# Table: volume per atom and density of states near the Fermi level of crystals that contain boron

The following 10 crystals that contain boron were calculated with PBEsol in Quantum ESPRESSO. The table gives their volume per atom and density of states near the Fermi level.

\begin{tabular}{lrr}
\hline
crystal & volume per atom (Å³) & DOS within 0.2 eV of the Fermi level (states/eV per atom) \\
\hline
GaInB2N4 (P4/mmm) & 9.0 & 0.091 \\
InB2As2P (P3m1) & 17.0 & 0.133 \\
AgBC (P6\_3/mmc) & 10.0 & 0.146 \\
LiCuSi2B2 (P-3m1) & 12.0 & 0.153 \\
BP (WC type) & 10.2 & 0.310 \\
YNi2B2C (I4/mmm) & 10.5 & 0.475 \\
TiB (Pnma) & 10.4 & 0.497 \\
Ti2GaB (P6\_3/mmc) & 14.4 & 0.659 \\
FeNiB (Ima2) & 8.6 & 0.789 \\
MoB (WC type) & 11.1 & 0.904 \\
\hline
\end{tabular}

No consistent trend links the density of states near the Fermi level to the volume per atom across these crystals. Across the table, InB2As2P is at the top end of the volume per atom range with 17.0 Å³, and FeNiB is at the bottom end with 8.6 Å³.

These calculations do not establish that every crystal listed can be made. Some are known only on paper.